# Crystals of space group P3m1 that contain selenium compared by band gap and lattice parameter a

We calculated the band gap and lattice parameter a of 9 crystals of space group P3m1 that contain selenium with LDA. The calculations used CP2K 2026.2. The table gives the results. Unlike the other columns, the mean atomic mass needs no calculation. The formula gives it.

| crystal | band gap (eV) | a (Å) | mean atomic mass (u) |
|---|---|---|---|
| Bi4SeS | 0.00 | 4.14 | 157.83 |
| TiSnSe4 | 0.00 | 3.64 | 80.41 |
| Cd4TeSe3 | 0.00 | 4.34 | 101.77 |
| Hg4TeSe3 | 0.00 | 4.37 | 145.86 |
| ZrSnSe3S | 0.23 | 3.72 | 79.82 |
| Mg3Hg3Te5Se | 0.32 | 4.51 | 115.97 |
| Zn4TeSe3 | 0.45 | 4.02 | 78.25 |
| ZnCd3Se4 | 0.46 | 4.18 | 89.81 |
| Mg3TeSe2 | 1.37 | 4.30 | 59.74 |

A trend links the two properties. When the mean atomic mass is higher, the band gap is usually smaller. Mg3Hg3Te5Se and TiSnSe4 go against this trend. The mean atomic mass of Mg3Hg3Te5Se is higher (115.97 u against 80.41 u). Yet its band gap is larger: 0.32 eV against 0.00 eV.

Measured band gaps are usually larger than those calculated with LDA.